## Table of elastic constant C13 and mean nearest-neighbour distance for crystals that contain aluminium

I ran MACE-MPA-0 calculations in MACE for 9 crystals that contain aluminium, and the table collects the resulting elastic constant C13 and mean nearest-neighbour distance.

```
crystal             C13 (GPa)  mean nearest-neighbour distance (Å)
Al7GaAg4 (R3m)          52.19                               2.6473
Al8SbP7 (R3m)           53.25                               2.3890
Al3In3As2N4 (P3m1)      72.17                               2.1309
Mn6AlAuC2 (P4/mmm)      91.57                               2.1064
AlCoBi2O6 (P4/mmm)      95.11                               2.0625
Al5Ni2IrRu2 (P4mm)     130.75                               2.5449
Sc3Al2N5 (I4/mmm)      132.84                               2.0437
AlNiCuRu (P4mm)        169.33                               2.5022
NbAlRu2 (P4/mmm)       179.25                               2.6775
```

NbAlRu2 has the highest elastic constant C13, at 179.25 GPa, while Al7GaAg4 has the lowest, at 52.19 GPa. The elastic constant C13 does not say much about the mean nearest-neighbour distance here. The two do not follow any clear pattern.